### Table of crystals that contain aluminium with Fermi velocity and density of states near the Fermi level

What follows is a table of 12 crystals that contain aluminium. The Fermi velocity and density of states near the Fermi level in it were calculated at the PBE level with CP2K 2026.2. The crystal structures were relaxed beforehand with r2SCAN, not with the method used for these values. The mean atomic mass is listed for reference. It is fixed by the composition, not computed.

```
crystal,mean Fermi velocity (×10⁵ m/s),mean atomic mass (u),DOS within 0.2 eV of the Fermi level (states/eV per atom)
ScAl (Fd-3m),2.9,36.0,1.2
AlMoN2 (P3m1),2.3,37.7,0.7
AlRhRuMo (P4mm),4.9,81.7,0.7
AlCu2Ru (Heusler),3.8,63.8,0.6
AlRhRuW (P4mm),5.2,103.7,0.6
TiAl2W (Pmmm),4.2,71.4,0.5
MgAl (Fd-3m),10.1,25.6,0.4
ZnAl (Fd-3m),13.4,46.2,0.3
AlCu2Pt (Heusler),10.2,87.3,0.3
ZrAlCu2 (Heusler),7.3,61.3,0.3
Al2CuIr (P4/mmm),7.0,77.4,0.3
LiAl (Fd-3m),5.5,17.0,0.2
```

In this set, ZnAl has the highest Fermi velocity, 13.4 ×10⁵ m/s, and AlMoN2 the lowest, 2.3 ×10⁵ m/s. Looking down the columns, crystals with a higher density of states near the Fermi level usually show a lower Fermi velocity. MgAl and LiAl go against the trend. The density of states near the Fermi level is higher for MgAl (0.4 states/eV per atom versus 0.2 states/eV per atom), but the Fermi velocity of MgAl (10.1 ×10⁵ m/s) is higher than that of LiAl (5.5 ×10⁵ m/s). Likewise, AlRhRuMo does not follow the pattern when compared with AlCu2Ru. Its density of states near the Fermi level is higher, at 0.7 states/eV per atom against 0.6 states/eV per atom, while its Fermi velocity, at 4.9 ×10⁵ m/s, is higher than that of AlCu2Ru, which is 3.8 ×10⁵ m/s.